Listed below are Poisson's ratio, bulk modulus and longitudinal speed of sound for 11 crystals that contain zirconium. None of the values is measured, since all come from PET-OMAD-S calculations in UPET 0.3.1.

| crystal | Poisson's ratio | bulk modulus (GPa) | longitudinal speed of sound (km/s) |
|---|---|---|---|
| Zr2Ti2CN3 (R3m) | 0.24 | 238.3 | 8.24 |
| Zr4NbN5 (R-3m) | 0.28 | 252.6 | 7.52 |
| ZrNbN2 (P-3m1) | 0.29 | 266.4 | 7.44 |
| Zr4AsN3 (Pm-3m) | 0.27 | 189.5 | 6.77 |
| Zr2AlWN4 (Cm) | 0.31 | 241.9 | 6.70 |
| ZrHfN2 (P3m1) | 0.24 | 235.3 | 6.36 |
| Zr2Nb4C3 (P-3m1) | 0.34 | 162.3 | 5.66 |
| ZrHfSi2SeS (Imm2) | 0.24 | 122.8 | 5.66 |
| ZrSiGeC (R3m) | 0.41 | 110.0 | 5.45 |
| ScZrGa2Ge2 (Amm2) | 0.28 | 94.3 | 4.85 |
| ZrTiCu2 (Amm2) | 0.40 | 122.9 | 4.67 |

Crystals with a higher bulk modulus tend to have a higher longitudinal speed of sound. A counterexample is found in ZrNbN2 and Zr2Ti2CN3. With 266.4 GPa against 238.3 GPa, ZrNbN2 has the higher bulk modulus. With 7.44 km/s against 8.24 km/s, its longitudinal speed of sound is still lower than that of Zr2Ti2CN3. The bulk modulus ranges from 94.3 GPa for ScZrGa2Ge2 to 266.4 GPa for ZrNbN2.

The calculations do not establish that all of these crystals can be made. Several exist only as theoretical structures.